Calculations with PET-MAD-S 1.6 in UPET gave the elastic constant C13, elastic constant C11, elastic constant C33 and maximum zone-centre phonon frequency without LO shift of the 8 crystals of space group I-4 listed here. The calculations did not settle whether every crystal listed can be made. Some are known only on paper.

\begin{tabular}{lrrrr}
\hline
crystal & C13 (GPa) & C11 (GPa) & C33 (GPa) & max. phonon at Γ, no LO shift (cm⁻¹) \\
\hline
MgCu2PbTe4 & 37.18 & 53 & 51 & 257 \\
MgHfCu2Te4 & 44.71 & 58 & 55 & 241 \\
AlGaAg2Te4 & 38.28 & 61 & 55 & 294 \\
Hf2ZnGeP4 & 55.93 & 81 & 75 & 362 \\
HfGe5N8 & 153.28 & 237 & 224 & 878 \\
ZrSi5N8 & 189.79 & 265 & 274 & 991 \\
HfSi5N8 & 189.92 & 311 & 296 & 986 \\
TiSi5N8 & 188.52 & 325 & 296 & 935 \\
\hline
\end{tabular}

ZrSi5N8 had the highest maximum zone-centre phonon frequency without LO shift in the table (991 cm⁻¹), and MgHfCu2Te4 had the lowest maximum zone-centre phonon frequency without LO shift (241 cm⁻¹). A higher maximum zone-centre phonon frequency without LO shift generally went together with a higher elastic constant C13.

One exception was MgCu2PbTe4: its maximum zone-centre phonon frequency without LO shift was higher than that of MgHfCu2Te4 (257 cm⁻¹ against 241 cm⁻¹), yet its elastic constant C13 was lower (37.18 GPa against 44.71 GPa). Averaged over the 4 crystals that contain nitrogen, the maximum zone-centre phonon frequency without LO shift was 948 cm⁻¹. For the remaining crystals the mean was 288 cm⁻¹.